# Notes on Fermi velocity and density of states near the Fermi level in crystals that contain iridium

Table of Fermi velocity and density of states near the Fermi level, calculated with PBE in Elk, covering 10 crystals that contain iridium. All crystal structures had first been relaxed with PBEsol. Mean atomic masses were taken from the formulae and are not outputs of the runs.

<table>
<tr><th>crystal</th><th>mean Fermi velocity (×10⁵ m/s)</th><th>mean atomic mass (u)</th><th>DOS within 0.2 eV of the Fermi level (states/eV per atom)</th></tr>
<tr><td>TaIrWMo (F-43m)</td><td>3.660</td><td>163</td><td>1.01</td></tr>
<tr><td>NiIrRu2 (P2/m)</td><td>3.889</td><td>113</td><td>1.22</td></tr>
<tr><td>Ta2CuIr (I4/mmm)</td><td>4.490</td><td>154</td><td>0.74</td></tr>
<tr><td>HfIr3 (Cu3Au type)</td><td>5.064</td><td>189</td><td>0.68</td></tr>
<tr><td>Ir2N (antifluorite)</td><td>5.573</td><td>133</td><td>0.64</td></tr>
<tr><td>Ir2B (antifluorite)</td><td>6.403</td><td>132</td><td>0.96</td></tr>
<tr><td>IrRu (P4/mmm)</td><td>7.067</td><td>147</td><td>0.89</td></tr>
<tr><td>IrRu (R-3m)</td><td>7.067</td><td>147</td><td>0.89</td></tr>
<tr><td>Ir2Sb (antifluorite)</td><td>9.959</td><td>169</td><td>0.32</td></tr>
<tr><td>Ir2P (antifluorite)</td><td>10.065</td><td>138</td><td>0.29</td></tr>
</table>

- There is a general tendency here for a higher density of states near the Fermi level to go with a lower Fermi velocity.
- Compare Ir2B with Ta2CuIr: Ir2B has the higher density of states near the Fermi level (0.96 states/eV per atom against 0.74 states/eV per atom) but the higher Fermi velocity (6.403 ×10⁵ m/s against 4.490 ×10⁵ m/s).
- IrRu (P4/mmm) and HfIr3 also go against the trend. IrRu (P4/mmm) has the higher density of states near the Fermi level (0.89 states/eV per atom against 0.68 states/eV per atom), yet its Fermi velocity is higher (7.067 ×10⁵ m/s against 5.064 ×10⁵ m/s).
- The highest Fermi velocity in the table is that of Ir2P (10.065 ×10⁵ m/s), the lowest that of TaIrWMo (3.660 ×10⁵ m/s).